Results for crystals of space group R3m: mean nearest-neighbour distance and bulk modulus

The following values of mean nearest-neighbour distance and bulk modulus were obtained from PBE calculations in the unnamed plane-wave code for 12 crystals of space group R3m.

| crystal | mean nearest-neighbour distance (Å) | bulk modulus (GPa) |
|---|---|---|
| Pb4TeSe3 | 3.032 | 30.61 |
| Ga2In2Sb3P | 2.629 | 44.30 |
| GaInAsP | 2.461 | 59.34 |
| Al2SbP | 2.468 | 61.26 |
| In5AsP4 | 2.588 | 56.94 |
| TiTa2NbC4 | 2.214 | 297.42 |
| Mg4SiSn3N8 | 1.953 | 119.87 |
| In5As2P3 | 2.600 | 54.41 |
| GaInBiP | 2.538 | 44.98 |
| InTlP2 | 2.598 | 52.45 |
| AlInBiP | 2.532 | 46.30 |
| GaAlSb2 | 2.692 | 46.95 |

The mean nearest-neighbour distance broadly runs against the bulk modulus: where the bulk modulus is higher, the mean nearest-neighbour distance is mostly smaller. The tendency does not hold for every pair. For In5As2P3, the bulk modulus is higher than for GaInBiP (54.41 GPa and 44.98 GPa), but the mean nearest-neighbour distance is larger (2.600 Å and 2.538 Å). A further exception is In5AsP4. Its bulk modulus of 56.94 GPa is higher than the 46.30 GPa of AlInBiP, yet its mean nearest-neighbour distance, 2.588 Å, is larger than that of AlInBiP (2.532 Å). The highest bulk modulus in the table belongs to TiTa2NbC4, at 297.42 GPa, and the lowest to Pb4TeSe3, at 30.61 GPa. It should be borne in mind that such calculations do not establish whether every one of these crystals can be made. Some are known only on paper.